## Values of basal-plane product of resistivity and mean free path, elastic constant C33 and elastic constant C11 across crystals that contain vanadium

The table lists the basal-plane product of resistivity and mean free path, elastic constant C33 and elastic constant C11 of 14 crystals that contain vanadium, calculated with PBEsol in the unnamed plane-wave code.

| crystal | basal-plane product of resistivity and mean free path (×10⁻¹⁶ Ω m²) | C33 (GPa) | C11 (GPa) |
|---|---|---|---|
| TaV2CN2 (P3m1) | 9.273 | 858.11 | 592.0 |
| Ta2VCN2 (P3m1) | 8.897 | 836.44 | 604.1 |
| Ta2VN3 (P-62m) | 25.701 | 695.72 | 547.1 |
| HfV2C3 (P-3m1) | 13.815 | 555.93 | 552.0 |
| Ti2VCN2 (P3m1) | 8.812 | 542.03 | 570.9 |
| VMoC (P3m1) | 10.479 | 478.81 | 517.2 |
| HfVB2 (P4/mmm) | 9.339 | 473.27 | 346.4 |
| Hf2VCN2 (P3m1) | 9.683 | 467.86 | 492.2 |
| Ta2V2CN (P3m1) | 12.390 | 467.80 | 473.6 |
| VAlC2 (R-3m) | 11.739 | 460.25 | 492.3 |
| TiVMoC2 (R3m) | 13.900 | 455.93 | 470.8 |
| VWCS (R3m) | 7.610 | 358.03 | 347.6 |
| V3Cu2 (I4/mmm) | 8.220 | 303.47 | 267.5 |
| V2Al (I4/mmm) | 7.788 | 247.81 | 256.4 |

A higher elastic constant C11 mostly goes with a higher elastic constant C33. The trend does not hold for VAlC2 and HfVB2. Although the elastic constant C11 of VAlC2 is higher (492.3 GPa versus 346.4 GPa), its elastic constant C33, 460.25 GPa, is lower than that of HfVB2, 473.27 GPa.

With 604.1 GPa, Ta2VCN2 shows the highest elastic constant C11. V2Al shows the lowest, with 256.4 GPa. Averaged over the 10 crystals that contain carbon, the elastic constant C11 is 511.3 GPa. The remaining crystals average 354.4 GPa.